# Computed elastic constant C11, elastic constant C12, elastic constant C13 and elastic constant C44 for crystals of three elements

For 12 crystals of three elements, the table lists elastic constant C11, elastic constant C12, elastic constant C13 and elastic constant C44. These are calculated values, obtained with vdW-DF-cx in SIESTA 5.4.2.

| crystal | C11 (GPa) | C12 (GPa) | C13 (GPa) | C44 (GPa) |
|---|---|---|---|---|
| LiNbCl6 (R-3) | 39 | 10 | 11.83 | 15.5 |
| CaZnTe2 (R-3m) | 79 | 41 | 33.51 | 21.9 |
| GePbO2 (P4/nmm) | 85 | 85 | 17.80 | 21.5 |
| In2SbP (P-4m2) | 87 | 24 | 39.52 | 29.0 |
| Pb4Bi2O (I4/mmm) | 88 | 31 | 27.67 | 2.1 |
| Sn2SeS (R-3m) | 95 | 27 | 41.93 | 49.5 |
| AgGaS2 (P-4m2) | 104 | 38 | 60.57 | 18.2 |
| Al3SbAs2 (P3m1) | 116 | 39 | 32.72 | 30.3 |
| MgCdSe2 (R-3m) | 120 | 40 | 45.77 | 41.2 |
| MgZnSe2 (R-3m) | 126 | 49 | 40.38 | 33.7 |
| HfSnC2 (P-4m2) | 236 | 64 | 107.49 | 50.5 |
| HfWN2 (P-6m2) | 562 | 204 | 209.51 | 163.0 |

In most cases a higher elastic constant C44 goes with a higher elastic constant C11, although there are exceptions. Take CaZnTe2 and Pb4Bi2O, which do not fit: the elastic constant C44 of CaZnTe2 is higher (21.9 GPa, against 2.1 GPa for Pb4Bi2O), whilst its elastic constant C11 is lower (79 GPa, against 88 GPa). The elastic constant C44 ranges from 2.1 GPa for Pb4Bi2O up to 163.0 GPa for HfWN2.